### Computed values of density of states at the Fermi level, formation energy, density and mean nearest-neighbour distance for crystals of space group P6_3/mmc that contain silicon

For each of 6 crystals of space group P6_3/mmc that contain silicon, we calculated the density of states at the Fermi level, formation energy, density and mean nearest-neighbour distance with PBEsol, using VASP, and the results are collected in the table below.

```
crystal  DOS at the Fermi level (states/eV per atom)  formation energy (eV/atom)  density (g/cm³)  mean nearest-neighbour distance (Å)
NiSi                                            0.48                     -0.0432            4.817                                2.230
NiPdSi                                          0.52                     -0.5702            8.751                                2.410
NiPtSi                                          0.55                     -0.5359           12.587                                2.421
NiIrSi                                          0.56                     -0.5171           12.884                                2.391
CoNiSi                                          0.65                     -0.5317            7.722                                2.296
CoSi                                            0.84                      0.0464            5.018                                2.220
```

If you sort the table by mean nearest-neighbour distance, you will find that a larger mean nearest-neighbour distance generally means a lower formation energy. Not every pair follows this pattern. Compare NiPtSi and NiPdSi: NiPtSi has the larger mean nearest-neighbour distance, 2.421 Å to 2.410 Å, and still its formation energy, -0.5359 eV/atom, is higher than the -0.5702 eV/atom of NiPdSi. The mean nearest-neighbour distance ranges from 2.220 Å for CoSi up to 2.421 Å for NiPtSi.